**Computed values of gap between filled and empty levels and defect formation energy, point defects in crystals that contain indium**

For 10 point defects in crystals that contain indium, we calculated the gap between filled and empty levels and defect formation energy with PBEsol, using VASP. The results are collected in the following table.

| crystal | crystal structure | defect | gap between filled and empty levels (eV) | defect formation energy (eV) |
|---|---|---|---|---|
| ScInO3 | R-3 | Sc vacancy, cell of 39 atoms | 0.00 | 13.75 |
| Ga3In4As7 | C2 | In-on-Ga antisite (site 2 of 2), cell of 28 atoms | 0.03 | 0.24 |
| InAlN2 | Cm | Al vacancy (site 2 of 3), cell of 35 atoms | 0.03 | 9.47 |
| Al2InSb3 | I-4m2 | In-on-Al antisite, cell of 30 atoms | 0.74 | 0.08 |
| AlGa2InP4 | P-4m2 | In-on-Ga antisite, cell of 32 atoms | 1.27 | 0.47 |
| Ga5InAs6 | P31m | In-on-Ga antisite (site 2 of 2), cell of 36 atoms | 0.16 | 0.46 |
| GaInAs2 | R3m | In vacancy, cell of 27 atoms | 0.00 | 2.82 |
| GaInTeSe | – | Se-on-Te antisite, sheet, cell of 36 atoms | 0.56 | −0.67 |
| AlIn4P5 | Cm | In vacancy (site 1 of 4), cell of 29 atoms | 0.00 | 4.36 |
| GaInCu2O4 | P-3m1 | Cu interstitial, cell of 33 atoms | 0.00 | 2.61 |

In most cases, the crystal with the larger gap between filled and empty levels has the lower defect formation energy. This does not hold for the Al vacancy in InAlN2 and the Cu interstitial in GaInCu2O4. The gap between filled and empty levels of the Al vacancy in InAlN2 is larger (0.03 eV against 0.00 eV), but its defect formation energy of 9.47 eV is higher than the 2.61 eV of the Cu interstitial in GaInCu2O4. The mean gap between filled and empty levels is 0.51 eV for the 4 crystals that contain aluminium and 0.12 eV for all others. The defects are neutral, and their energies are given for atoms exchanged with the pure elements.